The table lists 7 crystals that contain gallium with their formation energy and band gap. All values come from PBEsol calculations run in ABINIT.

\begin{tabular}{lrrr}
\hline
crystal & structure & formation energy (eV/atom) & band gap (eV) \\
\hline
SrCaGaSbO6 & I-4 & -2.28 & 1.906 \\
GaInBi2O6 & P-6m2 & -1.41 & 1.278 \\
AlGa4InN6 & Cm & -0.64 & 1.571 \\
AlGaAsP & P3m1 & -0.43 & 1.085 \\
AlGaAsP & Pmc2\_1 & -0.42 & 1.275 \\
GaCuSe2 & I4\_1/amd & -0.27 & 0.000 \\
GaIn2Sb2P & P3m1 & -0.09 & 0.000 \\
\hline
\end{tabular}

Now compare the formation energy with the band gap. Crystals whose formation energy is higher mostly have a smaller band gap. This is a tendency, not a strict rule. Compare AlGa4InN6 with GaInBi2O6. The formation energy is -0.64 eV/atom for AlGa4InN6 and -1.41 eV/atom for GaInBi2O6. The band gap is 1.571 eV for AlGa4InN6 and 1.278 eV for GaInBi2O6. So here the trend breaks, since the band gap of AlGa4InN6 is larger.